Summary of formation energy, volume per atom and density for crystals that contain germanium

For 17 crystals that contain germanium we calculated the formation energy, volume per atom and density with MACE-MPA-0 in MACE 0.3.16. The values are set out in the following table. Unlike the other columns, the mean atomic mass is fixed by the formula and not calculated.

```
crystal        structure  mean atomic mass (u)  formation energy (eV/atom)  volume per atom (Å³)  density (g/cm³)
SiGe3               P3m1                    61                        0.01                 22.67            4.505
TiNbSi2Ge2            C2                    57                       −0.47                 15.30            6.190
ZnGeO3               R3c                    37                       −1.63                  9.94            6.213
GeBiSbTe4          I-4m2                   131                       −0.08                 32.88            6.592
Hf3Ge4Sn           P-43m                   118                        0.36                 29.01            6.759
Ni4SiGe3              Cm                    60                       −0.31                 13.30            7.504
Hf2SiGeO8           Immm                    49                       −2.89                 10.67            7.594
BaGe2PbO6         P4/mmm                    59                       −1.82                 12.31            7.899
Co4NiGe            P-6m2                    61                        0.03                 11.44            8.880
RhGe                Pnma                    88                       −0.57                 15.46            9.424
Ti4Pt4SiGe3        P-43m                   101                       −0.89                 17.75            9.491
Pd2Ge              P-62m                    95                       −0.54                 15.47           10.211
La2AlPt4Si2Ge       P4mm                   121                       −1.09                 19.23           10.485
WMoGe2             P-3m1                   106                        0.09                 15.74           11.207
HfPtGe2           Pmn2_1                   130                       −0.49                 18.24           11.808
Ta6WGe7             C2/m                   127                        0.02                 17.75           11.883
Pt3IrSi3Ge            Pm                   117                       −0.64                 15.39           12.600
```

A higher mean atomic mass tends to go with a larger volume per atom, although not in every case. This does not hold for every pair. Pt3IrSi3Ge has the higher mean atomic mass (117 u against 61 u for SiGe3), yet its volume per atom is smaller: 15.39 Å³ against 22.67 Å³. Another exception concerns Co4NiGe and TiNbSi2Ge2. Although Co4NiGe has the higher mean atomic mass of the two, 61 u as opposed to 57 u, its volume per atom of 11.44 Å³ is smaller than the 15.30 Å³ found for TiNbSi2Ge2. Splitting the table, the 3 crystals that contain oxygen give a mean volume per atom of 10.97 Å³ and the others 18.55 Å³.